### Films with (010) faces: ionisation energy, surface energy and mean nearest-neighbour distance

The table lists the ionisation energy, surface energy and mean nearest-neighbour distance of 15 films with (010) faces, all calculated with PBEsol in GPAW.

```
crystal	crystal structure	film	ionisation energy (eV)	surface energy (J/m²)	mean nearest-neighbour distance (Å)
NbVO5(010)	Cm	7.4 Å	7.00	0.489	1.7251
BaS2(010)	C2/c	9.4 Å	4.41	0.593	2.4197
Bi4PClO4(010)	C2/m	7.7 Å	4.56	0.595	2.2720
AgBi2S3Br(010)	P2_1/m	8.0 Å	5.17	0.367	2.5553
TaNO(010)	P2_1/c	7.5 Å	3.22	3.318	1.9655
GeSnTeSe(010)	Cm	4.2 Å	4.56	0.250	2.6894
InTe(010)	C2/m	8.9 Å	5.00	0.277	2.8277
In6SbAs5(010)	Cm	6.5 Å	4.74	0.581	2.6431
Nb2AsP(010)	Pc	14.3 Å	4.10	2.183	2.5095
Al2InP3(010)	Imm2	5.9 Å	5.56	1.019	2.3794
In3SbAsP(010)	Cm	4.4 Å	5.08	0.446	2.5619
Cd2HgTe2S(010)	Imm2	4.5 Å	5.20	0.211	2.6063
In2IBr(010)	Amm2	9.3 Å	5.00	0.152	3.0293
GaAlAs2(010)	Cm	10.1 Å	5.16	0.755	2.4474
Ga3In2SbAs4(010)	Cm	6.3 Å	4.94	0.613	2.5100
```

At 3.0293 Å, the mean nearest-neighbour distance of In2IBr(010) is the largest in the set. That of NbVO5(010), 1.7251 Å, is the smallest. Taken over the whole table, a smaller mean nearest-neighbour distance is mostly found together with a higher surface energy. With a surface energy of 2.183 J/m², Nb2AsP(010) exceeds NbVO5(010) (0.489 J/m²) in this respect, yet the mean nearest-neighbour distance of Nb2AsP(010), 2.5095 Å, is larger than that of NbVO5(010), 1.7251 Å. Also at odds with the tendency are In6SbAs5(010) and AgBi2S3Br(010). With 0.581 J/m² against 0.367 J/m², In6SbAs5(010) has the higher surface energy, while its mean nearest-neighbour distance is larger (2.6431 Å compared with 2.5553 Å for AgBi2S3Br(010)).